Maximum shift of a host atom and outward shift of the neighbours of point defects in crystals that contain selenium, computed values

Listed here are 10 point defects in crystals that contain selenium together with their maximum shift of a host atom and outward shift of the neighbours, which were computed with PBE+D3(BJ) using GPAW.

```json
[
  {"crystal": "ZrSeS", "crystal structure": "P3m1", "defect": "S vacancy, cell of 26 atoms", "max. shift of a host atom (Å)": 0.32, "mean outward shift of neighbours (Å)": 0.32},
  {"crystal": "Nb2TeSeS2", "crystal structure": "P3m1", "defect": "S vacancy (site 1 of 2), cell of 23 atoms", "max. shift of a host atom (Å)": 0.48, "mean outward shift of neighbours (Å)": 0.16},
  {"crystal": "Ga3InSe2S2", "crystal structure": "P3m1", "defect": "In-on-Ga antisite (next to 1 In and 3 S), cell of 32 atoms", "max. shift of a host atom (Å)": 0.19, "mean outward shift of neighbours (Å)": 0.13},
  {"crystal": "NbWSe4", "crystal structure": "P-6m2", "defect": "Se-on-W antisite, cell of 24 atoms", "max. shift of a host atom (Å)": 0.17, "mean outward shift of neighbours (Å)": 0.11},
  {"crystal": "GaSe", "crystal structure": "R3m", "defect": "Ga-on-Se antisite (site 1 of 2), cell of 52 atoms", "max. shift of a host atom (Å)": 0.17, "mean outward shift of neighbours (Å)": 0.09},
  {"crystal": "WMoSe4", "crystal structure": "P-6m2", "defect": "Se-on-W antisite, cell of 24 atoms", "max. shift of a host atom (Å)": 0.15, "mean outward shift of neighbours (Å)": 0.08},
  {"crystal": "MoSeS", "crystal structure": "P-6m2", "defect": "S-on-Se antisite, cell of 24 atoms", "max. shift of a host atom (Å)": 0.02, "mean outward shift of neighbours (Å)": -0.02},
  {"crystal": "Bi3Te2Se", "crystal structure": "P3m1", "defect": "Se-on-Bi antisite (site 6 of 6), cell of 36 atoms", "max. shift of a host atom (Å)": 0.05, "mean outward shift of neighbours (Å)": -0.03},
  {"crystal": "WSe2", "crystal structure": "P6_3/mmc", "defect": "W vacancy, cell of 23 atoms", "max. shift of a host atom (Å)": 0.05, "mean outward shift of neighbours (Å)": -0.04},
  {"crystal": "ZrHf2Se6", "crystal structure": "P-3m1", "defect": "Zr vacancy, cell of 35 atoms", "max. shift of a host atom (Å)": 0.11, "mean outward shift of neighbours (Å)": -0.10}
]
```

There is a general tendency for the outward shift of the neighbours to be larger in crystals whose maximum shift of a host atom is larger. The Zr vacancy in ZrHf2Se6 and the S-on-Se antisite in MoSeS go against this: the Zr vacancy in ZrHf2Se6 has the larger maximum shift of a host atom of the two (0.11 Å against 0.02 Å), yet its outward shift of the neighbours is smaller (-0.10 Å against -0.02 Å). The maximum shift of a host atom ranges from 0.02 Å for the S-on-Se antisite in MoSeS up to 0.48 Å for the S vacancy in Nb2TeSeS2. Among the 4 crystals that contain sulfur, the maximum shift of a host atom averages 0.25 Å, whereas the others give a mean of 0.12 Å.